vdW-DF2 calculations in SIESTA supplied the band gaps of the 8 crystals of space group Pmm2 in the following table. The structures used here come from an earlier relaxation carried out with r2SCAN. The column of mean atomic mass derives from the formula alone, not from the calculations.

| crystal | mean atomic mass (u) | band gap (eV) |
|---|---|---|
| Ba3ZrTi2O9 | 49.5 | 2.1 |
| Sc3Al2InN6 | 32.3 | 1.1 |
| Sc3Al2GaN6 | 28.5 | 1.0 |
| AlGa3As3P | 61.5 | 0.9 |
| YSc3Al2N6 | 30.1 | 0.6 |
| Hg8Te7Se | 161.1 | 0.0 |
| CuIrWMo | 133.9 | 0.0 |
| AlGa3Bi3P | 111.8 | 0.0 |

The band gap and the mean atomic mass broadly run against each other: crystals whose band gap is larger mostly have a lower mean atomic mass. Ba3ZrTi2O9 and Sc3Al2GaN6 do not fit the pattern. With 2.1 eV, Ba3ZrTi2O9 has a larger band gap than Sc3Al2GaN6 with 1.0 eV, yet the mean atomic mass of Ba3ZrTi2O9 (49.5 u) is higher than that of Sc3Al2GaN6 (28.5 u).